# Densities of states near the Fermi level for a set of crystals of space group P-6

For this exercise we took 8 crystals of space group P-6 and calculated their densities of states near the Fermi level with TPSS, using VASP. The results are in the table. We did not relax the structures in this step. They had already been relaxed with PBEsol. Note for beginners: the mean atomic mass was obtained from the chemical formula alone, not from the calculations.

```
crystal,DOS within 0.2 eV of the Fermi level (states/eV per atom),mean atomic mass (u)
Pt6SiGe2,0.2,149
Ta2MoN3,0.4,83
Ta2CrN3,0.3,76
EuLuCl6,0.8,67
Pd6SiGe2,0.2,90
SmLuCl6,0.9,67
Ti3Co3Si2Ge,0.8,50
TiTa2N3,0.2,75
```

- Next we compared the mean atomic mass with the density of states near the Fermi level. Crystals with a higher mean atomic mass mostly had a lower density of states near the Fermi level, though not in every case.
- The trend breaks for Ta2MoN3 and TiTa2N3. Although the mean atomic mass of Ta2MoN3 is higher (83 u, compared with 75 u for TiTa2N3), the density of states near the Fermi level of Ta2MoN3 is higher (0.4 states/eV per atom, compared with 0.2 states/eV per atom).
- Among the crystals, 3 contain tantalum. Their mean density of states near the Fermi level was 0.3 states/eV per atom, while the others had a mean density of states near the Fermi level of 0.6 states/eV per atom.